Below are 8 films with (110) faces with their surface energy and density of states near the Fermi level. The values come from calculations with PBE, run in Quantum ESPRESSO.

| crystal | crystal structure | film | surface energy (J/m²) | DOS within 0.2 eV of the Fermi level (states/eV per atom) |
|---|---|---|---|---|
| TiAl(110) | P4/mmm | 8.0 Å | 1.666 | 1.1 |
| LiSc2Pt(110) | Heusler | 9.3 Å | 1.238 | 1.0 |
| V2CN(110) | P4/mmm | 6.2 Å | 1.179 | 0.9 |
| ScZnAlPd(110) | F-43m | 4.5 Å | 1.162 | 0.6 |
| AlW2Si3(110) | P4mm | 9.1 Å | 2.205 | 0.6 |
| ZrC(110) | rock salt | 10.0 Å | 3.224 | 0.3 |
| ZnCu4(110) | I4/m | 8.2 Å | 1.580 | 0.3 |
| Au(110) | bcc | 7.0 Å | 0.802 | 0.3 |

In this table, the surface energy does not clearly track the density of states near the Fermi level. The surface energy ranges from 0.802 J/m² for Au(110) to 3.224 J/m² for ZrC(110).